Computed values of minimum optical phonon frequency and transverse speed of sound in crystals that contain tin

SevenNet was used with SevenNet-l3i5 to calculate minimum optical phonon frequency and transverse speed of sound. The calculations cover 7 crystals that contain tin. The table below gives the results.

| crystal | structure | min. optical phonon at Γ (cm⁻¹) | transverse speed of sound (km/s) |
|---|---|---|---|
| LiInSnO4 | Pmc2_1 | 53.60 | 3.0 |
| LiAlSn2O6 | R3 | 144.46 | 3.7 |
| BaSn2PbO6 | Pmm2 | 35.33 | 3.2 |
| Ni2Cu3AgSn2 | Pm | 45.98 | 1.6 |
| Sr3Nb2SnO9 | P4/mmm | 50.12 | 3.6 |
| Ga2Co3Sn2 | Cm | 79.46 | 2.2 |
| Sn3N4 | P6_3/m | 57.13 | 2.5 |

In this table, the transverse speed of sound and the minimum optical phonon frequency show no clear relation. The transverse speed of sound is highest for LiAlSn2O6 (3.7 km/s) and lowest for Ni2Cu3AgSn2 (1.6 km/s). Averaged over the 4 crystals that contain oxygen, the transverse speed of sound is 3.4 km/s. Averaged over the others, it is 2.1 km/s.

These calculations do not show whether all of the crystals can be made. Some of them exist only on paper.